# Point defects in crystals that contain oxygen compared by change in volume per atom, maximum atomic spin moment and distance to the site's neighbours

The table below lists the change in volume per atom, maximum atomic spin moment and distance to the site's neighbours of 13 point defects in crystals that contain oxygen, as calculated with PBEsol in VASP 6.6.1.

| crystal | crystal structure | defect | change in volume (%) | max. spin moment of an atom (μB) | mean distance to neighbours (Å) |
|---|---|---|---|---|---|
| Zr2HfTiO8 | Cmmm | P-doped, cell of 24 atoms | 5.7 | 0.3 | 2.47 |
| Al2O3 | R-3c | Ce-doped, cell of 40 atoms | 4.7 | 0.9 | 2.31 |
| SrFeO2 | P4/mmm | Bi-doped, cell of 32 atoms | 4.6 | 3.0 | 2.19 |
| SnO2 | I4_1/amd | As-doped, cell of 30 atoms | 4.5 | 0.4 | 2.53 |
| Al2CuO4 | spinel | In-doped, cell of 28 atoms | 2.8 | 0.5 | 2.02 |
| TiSiO4 | F-43m | 6.25% F | 1.8 | 0.6 | 1.85 |
| LiAlO2 | R-3m | Pb-doped, +1% biaxial strain in the (0001) plane, cell of 52 atoms | 1.6 | 0.3 | 2.21 |
| ZnN2O6 | Pa-3 | In-doped, cell of 36 atoms | 1.3 | 0.1 | 2.19 |
| MgWO4 | P2/c | Nb-doped, cell of 24 atoms | 1.0 | 0.1 | 2.01 |
| ZnSiO3 | R3m | 16.7% N | 0.4 | 0.5 | 1.81 |
| LuYTa2O8 | P2 | Hf-doped, cell of 24 atoms | 0.0 | 0.2 | 2.09 |
| CaCdMo2O8 | I-4 | Nb-doped, cell of 24 atoms | 0.0 | 0.1 | 1.87 |
| NaNiO2 | C2/m | 25% N | -1.7 | 0.7 | 1.91 |

By and large, distance to the site's neighbours and change in volume per atom rise together in this table, with a larger distance to the site's neighbours usually meaning a larger change in volume per atom. The tendency has exceptions. One is Hf-doped LuYTa2O8, which has a larger distance to the site's neighbours than TiSiO4 with 6.25% F (2.09 Å against 1.85 Å) but a change in volume per atom of 0.0 %, smaller than the 1.8 % of TiSiO4 with 6.25% F. With a distance to the site's neighbours of 2.19 Å, Bi-doped SrFeO2 is very close to Pb-doped LiAlO2, at 2.21 Å. The change in volume per atom is another matter: 4.6 % for Bi-doped SrFeO2, 1.6 % for Pb-doped LiAlO2. The change in volume per atom ranges from -1.7 % for NaNiO2 with 25% N to 5.7 % for P-doped Zr2HfTiO8.